Maximum zone-centre phonon frequency without LO shift, minimum optical phonon frequency, Fermi velocity and density of states near the Fermi level across crystals that contain silver

The table below lists 17 crystals that contain silver with their maximum zone-centre phonon frequency without LO shift, minimum optical phonon frequency, Fermi velocity and density of states near the Fermi level, all calculated with PBEsol in the unnamed code.

\begin{tabular}{lrrrrr}
\hline
crystal & structure & max. phonon at Γ, no LO shift (cm⁻¹) & min. optical phonon at Γ (cm⁻¹) & mean Fermi velocity (×10⁵ m/s) & DOS within 0.2 eV of the Fermi level (states/eV per atom) \\
\hline
LiAg2 & CdI2 type & 357.5 & 53.73 & 11.2 & 0.28 \\
Li2CdAg & F-43m & 352.8 & 124.89 & 9.3 & 0.36 \\
TiAlNiAg & P4mm & 296.2 & 106.52 & 3.6 & 0.89 \\
Ni2AgSi & Heusler & 248.4 & 175.18 & 6.1 & 0.54 \\
AgRu3 & I4/mmm & 230.5 & 132.93 & 3.7 & 1.28 \\
AgRu2W & Heusler & 229.9 & 117.97 & 3.3 & 0.94 \\
Ag2RhIr & P3m1 & 227.0 & 56.64 & 3.9 & 0.89 \\
Ni2AgGe & Heusler & 227.0 & 157.50 & 5.6 & 0.58 \\
AgMo & Cmmm & 211.2 & 84.22 & 5.9 & 0.65 \\
InNi2Ag & F-43m & 202.7 & 137.05 & 5.6 & 0.61 \\
TaAgW2 & Cmm2 & 201.7 & 18.64 & 4.8 & 0.62 \\
Cu2AgSn & F-43m & 164.7 & 102.50 & 11.9 & 0.22 \\
Ag3Sb & Pmm2 & 154.7 & 59.35 & 9.3 & 0.28 \\
InAgAu & half-Heusler & 141.4 & 110.31 & 11.3 & 0.39 \\
SrIn2Ag & P4/mmm & 136.2 & 72.04 & 7.0 & 0.36 \\
InAgAu2 & F-43m & 135.1 & 92.26 & 13.1 & 0.27 \\
AgInTe2 & R-3m & 129.0 & 56.04 & 6.5 & 0.53 \\
\hline
\end{tabular}

Crystals with a higher Fermi velocity mostly have a lower density of states near the Fermi level, although this is a tendency rather than a strict rule. Compare InAgAu with Ag3Sb. Although the Fermi velocity of InAgAu (11.3 ×10⁵ m/s) is higher than that of Ag3Sb (9.3 ×10⁵ m/s), the density of states near the Fermi level of InAgAu (0.39 states/eV per atom) is higher than that of Ag3Sb (0.28 states/eV per atom). For the density of states near the Fermi level, the two extremes are AgRu3, at 1.28 states/eV per atom, and Cu2AgSn, at 0.22 states/eV per atom.